**Computed formation energy, effective hole mass, effective electron mass and volume per atom for crystals that contain aluminium**

For 10 crystals that contain aluminium, the formation energy, effective hole mass, effective electron mass and volume per atom were calculated with PBEsol+D3 in SIESTA 5.4.2 and are given in the table.

| crystal | formation energy (eV/atom) | hole mass (mₑ) | electron mass (mₑ) | volume per atom (Å³) |
|---|---|---|---|---|
| AlIn4SbAs3P (P1) | -0.224 | 0.1 | 0.026 | 27.441 |
| AlIn4SbAs2P2 (C2) | -0.224 | 0.1 | 0.040 | 26.855 |
| AlIn4SbAsP3 (P1) | -0.225 | 0.1 | 0.055 | 26.286 |
| AlAuS2 (I-42d) | -0.681 | 0.6 | 0.170 | 20.141 |
| Al3InHg2Te8 (C2) | -0.320 | 0.2 | 0.192 | 31.652 |
| Al4As3P (P-43m) | -0.473 | 0.3 | 0.293 | 22.306 |
| AlGaTl2Se4 (I-42m) | -0.684 | 0.5 | 0.300 | 25.097 |
| Al3SbAsP (P3m1) | -0.318 | 0.2 | 0.329 | 24.017 |
| Al4Te2SeS (P3m1) | -0.503 | 0.3 | 0.448 | 26.685 |
| Al2SeS (P6_3mc) | -0.820 | 0.5 | 0.487 | 22.729 |

The largest volume per atom in the table belongs to Al3InHg2Te8, at 31.652 Å³, and the smallest to AlAuS2, at 20.141 Å³. The volume per atom tends to fall as the effective hole mass rises across the table. The tendency does not hold for Al3InHg2Te8 and AlIn4SbAsP3. Although Al3InHg2Te8 has a larger effective hole mass, 0.2 mₑ against 0.1 mₑ, its volume per atom of 31.652 Å³ is larger than the 26.286 Å³ of AlIn4SbAsP3. AlGaTl2Se4 and Al4As3P also depart from the tendency. Although AlGaTl2Se4 has the larger effective hole mass of the two (0.5 mₑ against 0.3 mₑ), its volume per atom of 25.097 Å³ is larger than the 22.306 Å³ found for Al4As3P. The 4 crystals that contain indium have a mean volume per atom of 28.059 Å³. The others have a mean volume per atom of 23.496 Å³.